## Crystals that contain selenium compared by band gap, minimum optical phonon frequency and maximum zone-centre phonon frequency without LO shift

We calculated the band gap, minimum optical phonon frequency and maximum zone-centre phonon frequency without LO shift of 7 crystals that contain selenium with PBE, running the calculations in GPAW 26.7.0. The table gathers the results.

```
crystal            band gap (eV)  min. optical phonon at Γ (cm⁻¹)  max. phonon at Γ, no LO shift (cm⁻¹)
LiSbTeSe (P3m1)             0.75                               58                                 253.1
ZnPbSeS (Pmm2)              0.54                               50                                 233.7
MgCd2Se2S (P-3m1)           0.37                               31                                 272.8
In2Se3 (Imm2)               0.22                               29                                 219.2
Pb2TeSe (P4/mmm)            0.18                              -46                                  75.9
ZnHgTeSe (Pmm2)             0.00                               32                                 171.4
AlNi2Se2 (I4/mmm)           0.00                              -50                                 221.8
```

In this table, minimum optical phonon frequency and band gap tend to move in the same direction, with a higher minimum optical phonon frequency in most cases pairing with a larger band gap. The trend breaks for ZnHgTeSe and In2Se3: ZnHgTeSe has a higher minimum optical phonon frequency (32 cm⁻¹, against 29 cm⁻¹ for In2Se3), but the band gap of ZnHgTeSe is smaller, at 0.00 eV against 0.22 eV. As a rule, band gaps from PBE come out smaller than the measured ones. When you read this table, keep in mind that any phonon frequency listed as negative is really an imaginary frequency. If one appears, the structure is not stable in the form given here. We cannot tell from these calculations whether all of the crystals can be made. Some of them exist only on paper.